**A table of Debye temperature, formation energy, Poisson's ratio and minimum optical phonon frequency for crystals of space group Pm**

We calculated the Debye temperature, formation energy, Poisson's ratio and minimum optical phonon frequency of 6 crystals of space group Pm with PET-MAD-S 1.6+D3(BJ), using UPET. The results are shown in the table below.

```
crystal     elastic Debye temperature (K)  formation energy (eV/atom)  Poisson's ratio  min. optical phonon at Γ (cm⁻¹)
Al4AsP3                             494.1                       -0.68             0.26                            89.85
Al10SbAsP8                          472.1                       -0.63             0.26                            53.33
In3SbAsP                            230.0                       -0.28             0.31                            33.70
In10SbAsP8                          262.9                       -0.33             0.31                            31.60
Si4GeSnN8                           677.7                       -0.84             0.29                            91.94
Hg4Se3S                             139.7                       -0.25             0.39                            15.01
```

Among these crystals, the formation energy is highest for Hg4Se3S, where it reaches -0.25 eV/atom. It is lowest for Si4GeSnN8, at -0.84 eV/atom. The Debye temperature and the formation energy put these crystals in opposite orders. The crystal at the top of one ranking is at the bottom of the other, and so on for every crystal.